### Table of density, elastic constant C44, mean nearest-neighbour distance and elastic constant C12 for crystals of space group I-4

For 14 crystals of space group I-4, the density, elastic constant C44, mean nearest-neighbour distance and elastic constant C12 were calculated with MACE-MPA-0 in MACE and are given in the table.

| crystal | density (g/cm³) | C44 (GPa) | mean nearest-neighbour distance (Å) | C12 (GPa) |
|---|---|---|---|---|
| ZrWS4 | 4.189 | 2.90 | 2.29 | 15.90 |
| LaScTa2O8 | 7.247 | 9.47 | 1.97 | 146.21 |
| MgZnPb2Sb4 | 5.902 | 12.64 | 2.74 | 35.30 |
| CaCu2SnSe4 | 4.705 | 12.76 | 2.52 | 41.77 |
| MgZnGe2Sb4 | 4.862 | 15.49 | 2.70 | 40.49 |
| MgZnSn2Sb4 | 5.007 | 16.97 | 2.74 | 36.14 |
| In2CdTe4 | 5.446 | 18.56 | 2.85 | 18.57 |
| MgZnSi2Sb4 | 4.420 | 21.64 | 2.65 | 40.85 |
| AlCdCuHgSe4 | 5.723 | 26.09 | 2.51 | 42.63 |
| GaCuBS4 | 3.625 | 32.86 | 2.05 | 53.66 |
| Ga5SbP4 | 4.405 | 51.58 | 2.41 | 46.46 |
| ZrNbSi2O8 | 5.111 | 87.52 | 1.75 | 162.46 |
| Mg2SiSnN4 | 4.138 | 113.88 | 1.90 | 101.82 |
| TiSi5N8 | 3.460 | 136.76 | 1.76 | 190.44 |

The mean nearest-neighbour distance tends to fall as the elastic constant C12 rises across the table. Compared with ZrWS4, MgZnGe2Sb4 goes against the tendency. Its elastic constant C12 is higher (40.49 GPa against 15.90 GPa), but its mean nearest-neighbour distance is larger (2.70 Å against 2.29 Å). The 4 crystals that contain silicon have a mean elastic constant C12 of 123.89 GPa. The others have a mean elastic constant C12 of 47.71 GPa. These results do not establish that every crystal listed can be synthesised. Some of the crystals are known only from calculations.